# Results for crystals of space group Cmce: density and volume per atom

This table gives calculated values, not measured ones: the density and volume per atom of 13 crystals of space group Cmce, obtained with PBEsol in VASP. We take the mean atomic mass from the formula, not from the calculations.

| crystal | density (g/cm³) | mean atomic mass (u) | volume per atom (Å³) |
|---|---|---|---|
| Sr | 2.8 | 87.6 | 52.22 |
| Li | 0.6 | 6.9 | 19.79 |
| Os | 21.1 | 190.2 | 14.96 |
| Co | 8.9 | 58.9 | 10.96 |
| Al | 2.2 | 27.0 | 20.00 |
| CS2 | 1.6 | 25.4 | 26.57 |
| Ru | 11.8 | 101.1 | 14.28 |
| F | 2.1 | 19.0 | 15.36 |
| Rb | 1.6 | 85.5 | 88.61 |
| Ni | 8.6 | 58.7 | 11.33 |
| Si | 2.8 | 28.1 | 16.55 |
| Br | 4.3 | 79.9 | 30.79 |
| Cr | 7.5 | 52.0 | 11.58 |

Crystals with a higher density mostly have a higher mean atomic mass as well. The tendency does not hold between Si and Rb: the density is 2.8 g/cm³ for Si and 1.6 g/cm³ for Rb, but the mean atomic mass is 28.1 u for Si and 85.5 u for Rb, so Si has the lower mean atomic mass. Rb is less dense than Si even though its atoms are heavier on average. They occupy more space (88.61 Å³ per atom against 16.55 Å³), and that explains the result. The highest density belongs to Os (21.1 g/cm³), the lowest to Li (0.6 g/cm³).